# Crystals that contain rubidium: band gap and mean nearest-neighbour distance

Using AM05 as implemented in SIESTA 5.4.2, we obtain the band gap and mean nearest-neighbour distance of 9 crystals that contain rubidium, shown in the table.

| crystal | band gap (eV) | mean nearest-neighbour distance (Å) |
|---|---|---|
| RbReO4 (I4_1/a) | 4.24 | 1.9500 |
| RbNbO3 (Amm2) | 2.05 | 2.0856 |
| Rb2KTa3O9 (P3m1) | 2.07 | 2.1318 |
| Rb2HgF4 (I4/mmm) | 2.18 | 2.3750 |
| RbLaO2 (R-3m) | 3.48 | 2.5906 |
| Rb2GeS3 (C2/m) | 2.10 | 2.5997 |
| Rb2GaInSe4 (I-42m) | 1.95 | 2.7382 |
| RbCdBr3 (cubic perovskite) | 0.55 | 2.9955 |
| RbLi4La (P6/mmm) | 0.00 | 3.2816 |

The band gap mostly decreases as the mean nearest-neighbour distance increases: a larger mean nearest-neighbour distance usually comes with a smaller band gap. RbLaO2 departs from this trend: its mean nearest-neighbour distance is larger than that of RbNbO3 (2.5906 Å against 2.0856 Å), yet its band gap is larger (3.48 eV against 2.05 eV). Separating the 4 crystals that contain oxygen from the rest gives mean values of band gap of 2.96 eV and 1.36 eV, respectively.